### Minimum direct gap and density for a set of crystals that contain barium

This table gives calculated values of the minimum direct gap and density for 9 crystals that contain barium. All values come from r2SCAN calculations run in the unnamed plane-wave code.

| crystal | structure | minimum direct gap (eV) | density (g/cm³) |
|---|---|---|---|
| Ba2NbBiO6 | Amm2 | 1.06 | 6.602 |
| BaZrGa2O6 | P4/mmm | 2.59 | 6.817 |
| Ba3HfTi2O9 | Cmmm | 2.61 | 6.883 |
| BaHfTi2O7 | Imma | 2.99 | 6.415 |
| Ba2TiSnO6 | P4mm | 3.49 | 6.577 |
| Ba2SrZr3O9 | P4/mmm | 4.04 | 5.887 |
| BaO2 | Pnma | 4.07 | 5.625 |
| BaMoO4 | I4_1/a | 4.51 | 4.908 |
| CsBaBr3 | Pnma | 5.02 | 4.051 |

As a tendency, a crystal with a higher density has a smaller minimum direct gap. Not every pair fits. Take Ba3HfTi2O9 (density 6.883 g/cm³, minimum direct gap 2.61 eV) and Ba2NbBiO6 (density 6.602 g/cm³, minimum direct gap 1.06 eV): Ba3HfTi2O9 has the higher density, yet its minimum direct gap is larger. Averaged over the 3 crystals that contain titanium, the density comes to 6.625 g/cm³. The other crystals average 5.648 g/cm³. Keep in mind that these results do not show whether every crystal here can actually be made, and some are known only from calculations.